### A table of work function and density of states near the Fermi level for films that contain nitrogen

Using WC in SIESTA 5.4.2, we obtained the work function and density of states near the Fermi level of 10 films that contain nitrogen. The table shows them. All geometries had been optimized with PBEsol before this work.

| crystal | crystal structure | film | work function (eV) | DOS within 0.2 eV of the Fermi level (states/eV per atom) |
|---|---|---|---|---|
| VN(11-20) | WC type | 5.4 Å | 3.844 | 0.76 |
| Mo2N(10-11) | R-3m | 4.9 Å | 3.997 | 0.67 |
| Ti2CN(11-20) | R-3m | 9.0 Å | 3.371 | 0.43 |
| HfTi2N3(110) | I4/mmm | 6.5 Å | 2.492 | 0.36 |
| Zr2HfN3(10-10) | P-3m1 | 11.1 Å | 3.376 | 0.35 |
| Ta3CN2(010) | Amm2 | 18.3 Å | 4.277 | 0.35 |
| ZrN(001) | rock salt | 20.4 Å | 2.128 | 0.34 |
| Zr5CN4(100) | C2/m | 14.0 Å | 3.166 | 0.32 |
| Ti3CN2(001) | Immm | 4.5 Å | 2.867 | 0.30 |
| AlB3N4(10-10) | – | 9 Å, Al at the surface | 3.919 | 0.13 |

The highest density of states near the Fermi level in the table belongs to VN(11-20) (0.76 states/eV per atom). The lowest density of states near the Fermi level belongs to AlB3N4(10-10) (0.13 states/eV per atom). The density of states near the Fermi level does not follow the work function in any clear way here. With similar work functions of 3.997 eV and 3.919 eV, Mo2N(10-11) and AlB3N4(10-10) still differ in density of states near the Fermi level, at 0.67 states/eV per atom and 0.13 states/eV per atom.